Results for crystals of space group C2/m: mean nearest-neighbour distance, minimum optical phonon frequency, density and maximum zone-centre phonon frequency without LO shift

The table below lists mean nearest-neighbour distance, minimum optical phonon frequency, density and maximum zone-centre phonon frequency without LO shift for 11 crystals of space group C2/m, all calculated with optB88-vdW in CP2K 2026.2.

```
crystal     mean nearest-neighbour distance (Å)  min. optical phonon at Γ (cm⁻¹)  density (g/cm³)  max. phonon at Γ, no LO shift (cm⁻¹)
GaSe                                     2.5117                           102.45             4.72                                289.11
Al6CuRu2                                 2.6148                           105.95             5.52                                417.72
AlSe                                     2.4822                           112.23             3.28                                454.62
AuBiCl4                                  2.7362                          -133.15             5.24                                227.56
PtSnS4                                   2.4555                            96.68             5.70                                325.95
TiSn3Te4S4                               2.6856                            13.42             4.99                                303.27
HfTeSe                                   2.7537                            54.69             7.42                                201.23
ZrPtS4                                   2.4717                          -119.95             5.47                                340.41
Hf2SnS6                                  2.5416                            56.21             5.37                                324.80
InSe                                     2.7302                            53.52             5.74                                203.93
HfSeS                                    2.5877                            54.64             6.73                                306.83
```

For the mean nearest-neighbour distance, the extremes are HfTeSe (2.7537 Å) and PtSnS4 (2.4555 Å). As a rule, crystals with a larger mean nearest-neighbour distance here have a lower maximum zone-centre phonon frequency without LO shift, though not every pair follows it. The tendency does not hold for Al6CuRu2 compared with GaSe. Although the mean nearest-neighbour distance of Al6CuRu2 is larger, at 2.6148 Å against 2.5117 Å, its maximum zone-centre phonon frequency without LO shift of 417.72 cm⁻¹ is higher than the 289.11 cm⁻¹ of GaSe. PtSnS4 and AlSe form one more exception. Although AlSe has the larger mean nearest-neighbour distance (2.4822 Å, compared with 2.4555 Å for PtSnS4), the maximum zone-centre phonon frequency without LO shift of AlSe is higher, at 454.62 cm⁻¹ against 325.95 cm⁻¹.

A quick reading tip for the table: negative entries are imaginary frequencies, and any imaginary frequency tells us this form of the structure is not stable.